We calculated the maximum atomic spin moments of 6 crystals of space group R-3 with PBEsol, using CP2K. The table collects the results. Before these calculations, the structures had been relaxed with PBE. Unlike the other columns, the mean atomic mass is taken from the formula alone.

\begin{tabular}{lrr}
\hline
crystal & max. spin moment of an atom (μB) & mean atomic mass (u) \\
\hline
Y2MnAlO6 & 3.8 & 36 \\
Cr2S3 & 3.0 & 40 \\
CdCoO3 & 0.8 & 44 \\
La2MnAlO6 & 3.8 & 46 \\
La2ScTiO6 & 0.8 & 47 \\
Rb2LiOs2O6 & 0.4 & 59 \\
\hline
\end{tabular}

Crystals with a higher mean atomic mass mostly have a smaller maximum atomic spin moment. Compare La2MnAlO6 and Cr2S3. The mean atomic mass of La2MnAlO6 is higher, 46 u against 40 u, but its maximum atomic spin moment is larger: 3.8 μB against 3.0 μB.